### Calculated minimum direct gaps for crystals that contain titanium

We calculated minimum direct gaps for 7 crystals that contain titanium. The runs used RPBE in Quantum ESPRESSO. Results are in the table. All geometries come from a prior relaxation with LDA. Mean atomic mass comes from the chemical formula, not from the calculations.

<table>
<tr><th>crystal</th><th>minimum direct gap (eV)</th><th>mean atomic mass (u)</th></tr>
<tr><td>La2TiRuO6 (Fm-3m)</td><td>1.0</td><td>52.28</td></tr>
<tr><td>Ba2TiPbO6 (Amm2)</td><td>1.4</td><td>62.57</td></tr>
<tr><td>ZrTi3O8 (C2/m)</td><td>2.1</td><td>30.23</td></tr>
<tr><td>HfTiO4 (I-4m2)</td><td>2.7</td><td>48.39</td></tr>
<tr><td>Ba2TiSnO6 (Amm2)</td><td>2.9</td><td>53.72</td></tr>
<tr><td>Ba2HfTiO6 (Amm2)</td><td>3.0</td><td>59.70</td></tr>
<tr><td>Ba2ZrTiO6 (Amm2)</td><td>3.1</td><td>50.97</td></tr>
</table>

Ba2ZrTiO6 has the largest minimum direct gap in the table, at 3.1 eV. La2TiRuO6 has the smallest, at 1.0 eV. No clear link between the minimum direct gap and the mean atomic mass appears in these results.